## Results: elastic constant C11, elastic constant C13 and bulk modulus for crystals of space group P-6m2

For 9 crystals of space group P-6m2 I calculated the elastic constant C11, elastic constant C13 and bulk modulus with PBE, using SIESTA. The results are in the table.

```
crystal   C11 (GPa)  C13 (GPa)  bulk modulus (GPa)
Li6SeC         65.2       5.48                35.1
Ti4TeSe3      152.9      84.52               105.9
Ti2PI         136.8      41.46                81.0
Tl3Br2Cl       20.6      13.87                17.1
Li6CS          74.2       6.14                38.1
TaVN2         608.2     132.01               326.6
Sc2Te2Se       74.9      12.08                48.9
YGaN2         172.6      72.52               122.2
HfMoN2        512.2     159.15               289.4
```

The bulk modulus ranges from 17.1 GPa for Tl3Br2Cl to 326.6 GPa for TaVN2. Sorted by elastic constant C11, the crystals stand in exactly the same order as sorted by bulk modulus, with no exception. Averaged over the 3 crystals that contain nitrogen, the bulk modulus is 246.1 GPa. For the rest it is 54.4 GPa.